For 20 cadmium-doped crystals, I calculated maximum gap near the Fermi level and change in volume per atom with PBE in GPAW 26.7.0, and the table collects them.

```
crystal	crystal structure	defect	max. gap near the Fermi level (eV)	change in volume (%)
NaTiCu3Se4	P-43m	Cd-doped, cell of 36 atoms	0.73	0.0
Cu2ZnSnS4	I-4	Cd-doped, cell of 32 atoms	0.61	3.1
MgZnGe2O6	R3	Cd-doped, cell of 40 atoms	2.40	2.3
GaF3	R-3c	Cd-doped, cell of 32 atoms	4.01	3.0
NaH	I4/mmm	Cd-doped, +1% biaxial strain in the (001) plane, cell of 32 atoms	2.12	0.0
NaLi2AgS2	P-4m2	Cd-doped, cell of 24 atoms	0.51	3.7
Al3InO6	R3	Cd-doped, cell of 40 atoms	3.34	0.3
RbLi2H3	P-3m1	Cd-doped, cell of 24 atoms	1.73	7.3
Zn2TeSe	R3m	Cd-doped, cell of 28 atoms	0.42	1.6
CsTlBrCl	P4mm	Cd-doped, cell of 32 atoms	1.16	-0.8
Zn6Te5S	Cm	Cd-doped, cell of 36 atoms	0.78	1.2
Al7As6P	Imm2	Cd-doped, cell of 28 atoms	1.38	1.4
BPO4	I-4	Cd-doped, cell of 30 atoms	5.08	15.6
Al3Ga2SbAs4	R3m	Cd-doped, cell of 30 atoms	0.33	1.0
Ga2CS	P3m1	Cd-doped, +2% biaxial strain in the (0001) plane, cell of 36 atoms	0.65	0.8
Al4C3	R-3m	Cd-doped, cell of 28 atoms	1.87	2.5
AlGa2As3	Cm	Cd-doped, cell of 24 atoms	0.30	1.5
Al2In3As3P2	R3m	Cd-doped, cell of 30 atoms	0.40	-0.2
AlP	zinc blende	Cd-doped, cell of 54 atoms	1.48	0.7
Ga2In2SeS3	Pm	Cd-doped, cell of 32 atoms	1.26	9.1
```

Of all entries, Cd-doped BPO4 shows the largest change in volume per atom, 15.6 %, and Cd-doped CsTlBrCl the smallest, -0.8 %. Change in volume per atom and maximum gap near the Fermi level show no clear relation here.